**Volume per atom and density of crystals of space group P3m1**

We calculated volume per atom and density for 19 crystals of space group P3m1 with PBEsol, using SIESTA, and put the results in the table below.

| crystal | volume per atom (Å³) | density (g/cm³) |
|---|---|---|
| TiSi2GeO8 | 19.941 | 2.114 |
| Sc2CS | 19.441 | 2.861 |
| AlWN2 | 11.088 | 8.942 |
| MgCd3Cu2O6 | 13.510 | 5.988 |
| B2SbN | 11.980 | 5.454 |
| Ga3AsN2 | 14.937 | 5.783 |
| Si7Ge2Sn7 | 26.626 | 4.571 |
| ZrW2MoN4 | 10.388 | 12.207 |
| Al3As2P | 22.310 | 3.247 |
| Sr4Li4AlSn3 | 27.451 | 3.838 |
| AlGaInSb3 | 31.264 | 5.106 |
| SiGe7 | 22.954 | 4.851 |
| Sn2PbTe2Se | 30.741 | 7.011 |
| GaAuAsP | 21.852 | 7.078 |
| InAu2PdSb | 21.391 | 11.441 |
| Al5InSb4As2 | 28.368 | 4.325 |
| Hg2TeS | 30.148 | 7.723 |
| NbSiC2 | 12.239 | 4.919 |
| Al3AsN2 | 13.720 | 3.709 |

AlGaInSb3 has the largest volume per atom here, 31.264 Å³. At the other end is ZrW2MoN4, with 10.388 Å³. As far as this table goes, density and volume per atom look unrelated. Density is the mean atomic mass divided by the volume per atom. With mass in u and volume in Å³, multiply by 1.6605 to get g/cm³. The density of SiGe7 is 4.851 g/cm³, that of NbSiC2 is 4.919 g/cm³, so hardly any difference. Their volume per atom, though, is 22.954 Å³ versus 12.239 Å³.

Keep in mind that some of these crystals exist only on paper, and calculations of this kind can't say whether every one of them can be made.